Calculations with HSEsol in VASP were carried out for 11 crystals of space group R3 that contain oxygen. The table lists the resulting band gaps. The geometries used were taken from prior relaxations with PBE. The mean atomic mass was not a result of the calculations. It followed from the chemical formula.

```
crystal	mean atomic mass (u)	band gap (eV)
NaTeH6O6F	18.1	5.19
ScAl2GaO6	26.5	5.88
Na2NbSbO6	35.7	4.18
Na2TiWO6	37.4	3.44
Li2TaNbO6	38.4	4.93
Mg2ZrHfO6	41.4	6.36
NaTiAgWO6	45.9	2.96
NaLiHfWO6	48.8	3.94
LaScAlBiO6	51.6	3.46
ScBi3O6	76.8	3.27
LuTaPb2O6	86.6	2.59
```

Mg2ZrHfO6 came out with the largest band gap, 6.36 eV. At the other end, LuTaPb2O6 gave 2.59 eV. A higher mean atomic mass mostly went together with a smaller band gap. Mg2ZrHfO6 and Na2NbSbO6 went against this trend. Mg2ZrHfO6 had the higher mean atomic mass of the two (41.4 u against 35.7 u), yet its band gap was larger: 6.36 eV against 4.18 eV.